This table covers 13 crystals that contain lead. For each one it gives the mean nearest-neighbour distance and density. We calculated these with PBEsol, using Quantum ESPRESSO 7.5.

| crystal | structure | mean nearest-neighbour distance (Å) | density (g/cm³) |
|---|---|---|---|
| SnPb2Te2Se | P-3m1 | 3.1005 | 7.8 |
| Sn4PbTe4Se | I4/mmm | 3.0791 | 6.9 |
| CdPb3Te4 | Imma | 3.0656 | 8.1 |
| ZnPb3Se4 | R-3m | 2.9086 | 8.1 |
| ZnPdPb8 | C222 | 2.8796 | 11.2 |
| ZnPb3S4 | Pm-3m | 2.8646 | 7.2 |
| CdPbSeS | R3m | 2.8140 | 7.5 |
| SiPb3 | P3m1 | 2.7531 | 7.7 |
| Nb3Pb | Pm-3n | 2.7291 | 10.8 |
| Si3Pb3P8 | P-6 | 2.3685 | 4.4 |
| SnPbO3 | P4mm | 2.1354 | 9.0 |
| MgGePb2N4 | Ama2 | 2.0146 | 7.7 |
| SiPbC2 | P-4m2 | 2.0096 | 7.8 |

For these crystals, the density does not follow the mean nearest-neighbour distance in any clear way.